### Calculated elastic constant C12, volume per atom and elastic constant C13 of crystals that contain tin

Here are the elastic constant C12, volume per atom and elastic constant C13 I calculated for 7 crystals that contain tin, using PET-OMAD-S as implemented in UPET 0.3.1.

| crystal | C12 (GPa) | volume per atom (Å³) | C13 (GPa) |
|---|---|---|---|
| MgZnSn2O6 (R3) | 130.82 | 11.385 | 89.96 |
| GaSn2N (P6_3/mmc) | 49.74 | 18.710 | 43.44 |
| CuSnP2 (I-42d) | 78.37 | 20.715 | 73.45 |
| Si9Sn (I-4m2) | 38.20 | 21.265 | 60.31 |
| ZrSn3Se8 (R-3m) | 20.73 | 25.999 | 16.33 |
| SiSn (P-3m1) | 33.84 | 26.462 | 39.20 |
| HgSnTeS (R3m) | 27.16 | 32.946 | 9.83 |

The elastic constant C12 ranges from 20.73 GPa for ZrSn3Se8 up to 130.82 GPa for MgZnSn2O6. The elastic constant C12 follows the elastic constant C13 fairly well, in the sense that crystals whose elastic constant C13 is higher mostly have a higher elastic constant C12 too. An example that does not follow the pattern is Si9Sn, whose elastic constant C13 of 60.31 GPa exceeds the 43.44 GPa of GaSn2N, while the elastic constant C12 of Si9Sn (38.20 GPa) is lower than that of GaSn2N (49.74 GPa).